Calculated minimum direct gaps of crystals of space group Cmmm that contain oxygen

Calculations with G0W0@PBE in VASP 6.6.1 provided the minimum direct gaps for the 11 crystals of space group Cmmm that contain oxygen in the following table. Structural relaxation preceded the calculations and was done with r2SCAN. From the formula alone follows the mean atomic mass, so this column is not a calculated result.

```json
[
  {"crystal": "ZrGeO4", "mean atomic mass (u)": 38, "minimum direct gap (eV)": 3.0},
  {"crystal": "GeSnO4", "mean atomic mass (u)": 43, "minimum direct gap (eV)": 2.8},
  {"crystal": "CaZr2PbO6", "mean atomic mass (u)": 53, "minimum direct gap (eV)": 3.9},
  {"crystal": "SiGeO4", "mean atomic mass (u)": 27, "minimum direct gap (eV)": 5.7},
  {"crystal": "Zr3HfO8", "mean atomic mass (u)": 48, "minimum direct gap (eV)": 4.8},
  {"crystal": "HfSn3O8", "mean atomic mass (u)": 55, "minimum direct gap (eV)": 2.1},
  {"crystal": "HfSnO4", "mean atomic mass (u)": 60, "minimum direct gap (eV)": 4.0},
  {"crystal": "BaCaZr2O6", "mean atomic mass (u)": 46, "minimum direct gap (eV)": 4.8},
  {"crystal": "Ta2O5", "mean atomic mass (u)": 63, "minimum direct gap (eV)": 4.1},
  {"crystal": "TiGeO4", "mean atomic mass (u)": 31, "minimum direct gap (eV)": 2.8},
  {"crystal": "SnSiO4", "mean atomic mass (u)": 35, "minimum direct gap (eV)": 4.3}
]
```

Sorting the entries by minimum direct gap gives no recognizable pattern in the mean atomic mass. For minimum direct gap, the extremes are SiGeO4 with 5.7 eV and HfSn3O8 with 2.1 eV.